**Poisson's ratio, shear modulus and maximum zone-centre phonon frequency without LO shift of crystals that contain niobium: calculated values**

For 9 crystals that contain niobium, the Poisson's ratio, shear modulus and maximum zone-centre phonon frequency without LO shift were calculated with MACE at the MACE-MPA-0 level. The results are given in the table. The mean atomic mass is not a result of the calculations but follows directly from the chemical formula.

```
crystal    structure  Poisson's ratio  shear modulus (GPa)  max. phonon at Γ, no LO shift (cm⁻¹)  mean atomic mass (u)
TiNb4CN4        P3m1            0.340                  119                                548.50                  48.8
TiTa2NbO8       Cmmm            0.342                   82                                624.08                  52.6
TaNbVC3         I4mm            0.249                  191                                705.87                  60.1
Nb2CoSi2        Immm            0.243                  130                                403.60                  60.2
HfTiNbN3        I4mm            0.321                  110                                564.30                  60.2
HfNb2CN2       P-3m1            0.302                  122                                514.78                  67.4
Ta3Nb2C5        C2/m            0.265                  202                                653.05                  78.9
HfNbWC3         P3m1            0.281                  172                                607.06                  81.9
NbMo2           Fmmm            0.354                   89                                217.98                  94.9
```

- The extremes of the Poisson's ratio are given by NbMo2 with 0.354 at the upper end and by Nb2CoSi2 with 0.243 at the lower end.
- A tendency is observed for the shear modulus to be lower where the Poisson's ratio is higher.
- Not every pair fits. For Ta3Nb2C5 the Poisson's ratio is 0.265 and the shear modulus is 202 GPa. For Nb2CoSi2 they are 0.243 and 130 GPa. The shear modulus of Ta3Nb2C5 is higher, although its Poisson's ratio is higher.
- The 3 crystals that contain titanium have a mean Poisson's ratio of 0.334, while the mean for the others is 0.282.